The shortest interatomic distance, width of the top valence band, density and minimum direct gap of crystals of space group C2/m

Below are calculated values for 9 crystals of space group C2/m. The table gives the shortest interatomic distance, width of the top valence band, density and minimum direct gap, computed with PBEsol in the unnamed code.

| crystal | shortest distance (Å) | top valence band width (eV) | density (g/cm³) | minimum direct gap (eV) |
|---|---|---|---|---|
| LiMnO2 | 1.91 | 4.2 | 4.3 | 0.35 |
| Ba2TaBiO6 | 1.99 | 1.4 | 8.1 | 2.44 |
| Nb2O5 | 1.78 | 1.0 | 4.5 | 2.91 |
| NaAuO2 | 2.01 | 0.9 | 7.8 | 1.62 |
| Ga2O3 | 1.84 | 0.7 | 5.9 | 2.25 |
| AgRhS2O8 | 1.45 | 0.6 | 4.5 | 1.22 |
| NaRhS2O8 | 1.45 | 0.5 | 3.6 | 1.36 |
| TiO2 | 1.76 | 0.5 | 3.7 | 3.01 |
| Ba2LaNbO6 | 2.00 | 0.3 | 6.3 | 3.26 |

Crystals with a higher density mostly have a larger shortest interatomic distance as well. Compare Nb2O5 with LiMnO2. The density is 4.5 g/cm³ for Nb2O5 and 4.3 g/cm³ for LiMnO2. The shortest interatomic distance is 1.78 Å for Nb2O5 and 1.91 Å for LiMnO2, so it is smaller for the crystal with the higher density. The density is highest for Ba2TaBiO6 (8.1 g/cm³) and lowest for NaRhS2O8 (3.6 g/cm³).

Whether every crystal in this list can be made is not shown by these calculations. Some are known only on paper.